The table lists the minimum direct gap and ionisation energy of 12 sheets that contain germanium, calculated with HSE06@PBE in GPAW 26.7.0. The crystal structures used here had previously been relaxed with PBE+D3(BJ).

| crystal | form | minimum direct gap (eV) | ionisation energy (eV) |
|---|---|---|---|
| CdGeCl6 | single layer | 3.89 | 8.716 |
| GeSn2Se6 | 3 layers | 1.07 | 6.217 |
| SiGeP2 | single layer | 2.48 | 6.035 |
| GeAsSe | 2 layers | 2.55 | 6.105 |
| GeSnS4 | 2 layers | 1.86 | 7.021 |
| GeS2 | single layer | 2.78 | 6.313 |
| Ge2CO2 | 3 layers | 2.85 | 8.464 |
| GeP | 3 layers | 1.27 | 4.936 |
| Hg2GeO4 | 2 layers | 4.14 | 7.969 |
| SiGe2P3 | single layer | 2.52 | 6.016 |
| SiGe5P6 | 2 layers | 1.52 | 5.213 |
| CdGeI4 | 3 layers | 3.07 | 6.235 |

Among these crystals, Hg2GeO4 has the largest minimum direct gap (4.14 eV) and GeSn2Se6 the smallest minimum direct gap (1.07 eV). Minimum direct gap and ionisation energy are positively correlated in this set: crystals whose minimum direct gap is larger mostly have a higher ionisation energy. GeAsSe and GeSnS4 run counter to this tendency. With 2.55 eV, GeAsSe has a larger minimum direct gap than GeSnS4 with 1.86 eV, but a lower ionisation energy: 6.105 eV compared with 7.021 eV. The 4 crystals that contain phosphorus have a mean minimum direct gap of 1.95 eV, compared with 2.78 eV for the others.